## Calculated Fermi velocity and density of states near the Fermi level of crystals that contain nitrogen

Below are calculated values of Fermi velocity and density of states near the Fermi level for 8 crystals that contain nitrogen. The calculations used LDA in FLEUR. The crystal structures had been relaxed with r2SCAN+D3(BJ) before these calculations. Unlike the other columns, the mean atomic mass follows directly from the formula.

```
crystal  structure  mean Fermi velocity (×10⁵ m/s)  mean atomic mass (u)  DOS within 0.2 eV of the Fermi level (states/eV per atom)
ZnSiN2       P-6m2                           5.269                  30.4                                                        0.3
CuN2      fluorite                           6.594                  30.5                                                        0.3
Ca2N          R-3m                           4.540                  31.4                                                        0.3
MoN        WC type                           6.310                  55.0                                                        0.5
MoN      rock salt                           6.233                  55.0                                                        0.8
Sr2N          R-3m                           4.605                  63.1                                                        0.3
Mo2N          R-3m                           4.083                  68.6                                                        0.6
Ba2N          R-3m                           2.751                  96.2                                                        0.7
```

CuN2 has the highest Fermi velocity in the table, at 6.594 ×10⁵ m/s. Ba2N has the lowest, at 2.751 ×10⁵ m/s. Where the Fermi velocity is higher, the mean atomic mass is mostly lower. MoN (WC type) has a higher Fermi velocity than ZnSiN2, at 6.310 ×10⁵ m/s against 5.269 ×10⁵ m/s. Yet its mean atomic mass is higher, at 55.0 u against 30.4 u.